Each row below is one of 7 films that contain zirconium, with its electron affinity and ionisation energy as calculated by the unnamed code using r2SCAN+D3(BJ).

```
crystal        crystal structure                     film  electron affinity (eV)  ionisation energy (eV)
ScZrTaO6(100)             P4_2nm                    9.6 Å                     3.9                    8.02
Zr5S2O8(101)                   –   15 Å, S at the surface                     4.8                    7.42
ZrO2(101)                      –   15 Å, O at the surface                     2.9                    7.09
ZrTiO4(100)                 Pmma                    7.8 Å                     4.1                    6.94
Zr5Se2O8(101)                  –  15 Å, Se at the surface                     4.6                    6.26
ZrSO(100)                 P4/nmm                    9.0 Å                     4.2                    6.15
ZrHfO4(100)                 Pmmn                    5.4 Å                     1.9                    4.93
```

In this table, electron affinity and ionisation energy do not appear to be related in any clear way. The largest electron affinity in this set belongs to Zr5S2O8(101) (4.8 eV). The smallest belongs to ZrHfO4(100) (1.9 eV).